## Films with (001) faces, with calculated density of states near the Fermi level, net spin moment per atom, work function and surface energy

For 11 films with (001) faces we calculated the density of states near the Fermi level, net spin moment per atom, work function and surface energy with PBEsol, using the unnamed plane-wave code, and collected the results in the table below.

```json
[
  {"crystal": "Co6Ru(001)", "crystal structure": "C2/m", "film": "16.4 Å", "DOS within 0.2 eV of the Fermi level (states/eV per atom)": 1.473, "net moment per atom (μB)": 1.242, "work function (eV)": 4.28, "surface energy (J/m²)": 3.2},
  {"crystal": "Mn2Fe3(001)", "crystal structure": "C2/m", "film": "4.4 Å", "DOS within 0.2 eV of the Fermi level (states/eV per atom)": 1.284, "net moment per atom (μB)": 2.502, "work function (eV)": 3.97, "surface energy (J/m²)": 3.1},
  {"crystal": "Fe2Ni(001)", "crystal structure": "I4/mmm", "film": "11.1 Å", "DOS within 0.2 eV of the Fermi level (states/eV per atom)": 0.899, "net moment per atom (μB)": 1.896, "work function (eV)": 4.86, "surface energy (J/m²)": 3.0},
  {"crystal": "CoRh(001)", "crystal structure": "C2/m", "film": "11.8 Å", "DOS within 0.2 eV of the Fermi level (states/eV per atom)": 1.402, "net moment per atom (μB)": 1.174, "work function (eV)": 4.94, "surface energy (J/m²)": 2.6},
  {"crystal": "FeCo(001)", "crystal structure": "Imma", "film": "11.9 Å", "DOS within 0.2 eV of the Fermi level (states/eV per atom)": 0.780, "net moment per atom (μB)": 2.202, "work function (eV)": 5.01, "surface energy (J/m²)": 2.6},
  {"crystal": "FeCo2(001)", "crystal structure": "Cmcm", "film": "4.1 Å", "DOS within 0.2 eV of the Fermi level (states/eV per atom)": 1.145, "net moment per atom (μB)": 2.002, "work function (eV)": 5.08, "surface energy (J/m²)": 2.4},
  {"crystal": "Co2Cu(001)", "crystal structure": "P2/m", "film": "6.1 Å", "DOS within 0.2 eV of the Fermi level (states/eV per atom)": 1.007, "net moment per atom (μB)": 1.152, "work function (eV)": 5.03, "surface energy (J/m²)": 2.0},
  {"crystal": "Al3Fe2(001)", "crystal structure": "I4/mmm", "film": "7.1 Å", "DOS within 0.2 eV of the Fermi level (states/eV per atom)": 0.798, "net moment per atom (μB)": 0.000, "work function (eV)": 3.28, "surface energy (J/m²)": 1.3},
  {"crystal": "Fe2As(001)", "crystal structure": "P4/nmm", "film": "5.8 Å", "DOS within 0.2 eV of the Fermi level (states/eV per atom)": 0.732, "net moment per atom (μB)": 1.258, "work function (eV)": 4.22, "surface energy (J/m²)": 1.0},
  {"crystal": "HfVSe4(001)", "crystal structure": "P2_1/c", "film": "8.9 Å", "DOS within 0.2 eV of the Fermi level (states/eV per atom)": 0.457, "net moment per atom (μB)": 0.171, "work function (eV)": 5.12, "surface energy (J/m²)": 0.7},
  {"crystal": "GaMo4Se8(001)", "crystal structure": "F-43m", "film": "15.2 Å", "DOS within 0.2 eV of the Fermi level (states/eV per atom)": 0.517, "net moment per atom (μB)": 0.032, "work function (eV)": 4.93, "surface energy (J/m²)": 0.4}
]
```

Across the table, a higher surface energy tends to go with a higher density of states near the Fermi level. FeCo(001) and Co2Cu(001) go against this tendency. FeCo(001) has the higher surface energy of the two (2.6 J/m² against 2.0 J/m²), yet its density of states near the Fermi level (0.780 states/eV per atom) is lower than that of Co2Cu(001) (1.007 states/eV per atom). The density of states near the Fermi level ranges from 0.457 states/eV per atom for HfVSe4(001) to 1.473 states/eV per atom for Co6Ru(001). Averaging the density of states near the Fermi level over the 5 crystals that contain cobalt gives 1.161 states/eV per atom. The same average over the other crystals gives 0.781 states/eV per atom.